## Survey of Poisson's ratio, shear modulus, volume per atom and longitudinal speed of sound in crystals that contain magnesium

We ran MACE-MPA-0 calculations in MACE 0.3.16 for 18 crystals that contain magnesium. The table gives the resulting Poisson's ratio, shear modulus, volume per atom and longitudinal speed of sound for each of them.

```
crystal      structure  Poisson's ratio  shear modulus (GPa)  volume per atom (Å³)  longitudinal speed of sound (km/s)
Mg2Cd3HgTe6         Cm             0.33                   12                36.199                                3.11
MgTe          wurtzite             0.34                   12                34.481                                3.72
Mg2TeSe            R3m             0.35                   15                30.603                                4.24
CaMgSe2           C2/m             0.34                   14                28.483                                4.32
Na4Mg2Se3S        Fmm2             0.30                   12                28.111                                4.13
Mg6TeSe3S2          Pm             0.34                   17                27.018                                4.89
MgPb2Se2S         Immm             0.29                   23                26.416                                3.46
MgSnPbSe3         P3m1             0.31                   22                26.346                                3.59
Mg2Ge2As3P          C2             0.34                   21                24.696                                4.80
Mg2In2HgSn          Pm             0.42                    6                24.610                                2.62
MgCd            P4/mmm             0.36                   11                21.686                                3.15
Mg6ZnCdSe8        C2/m             0.26                   36                21.055                                4.85
MgZnCd2O4       Cmc2_1             0.37                   28                14.486                                5.07
CaMgSiCO6           R3             0.32                   31                12.012                                6.56
MgZnSnO4          Imma             0.33                   59                11.795                                6.47
Mg2GeO4          P-3m1             0.28                   57                11.388                                6.91
Mg2ZnGeO4         P2/m             0.34                   47                10.873                                6.37
Mg2HfSiO6           R3             0.25                   88                10.265                                6.83
```

There is a general tendency for a higher shear modulus to come with a smaller volume per atom, with some exceptions. Not every crystal fits, though. Mg2TeSe has a shear modulus of 15 GPa against 6 GPa for Mg2In2HgSn, but its volume per atom, at 30.603 Å³, is larger than the 24.610 Å³ of Mg2In2HgSn. The 6 crystals that contain oxygen have a mean volume per atom of 11.803 Å³, compared with 27.475 Å³ for the rest. The volume per atom spans from 10.265 Å³ for Mg2HfSiO6 up to 36.199 Å³ for Mg2Cd3HgTe6.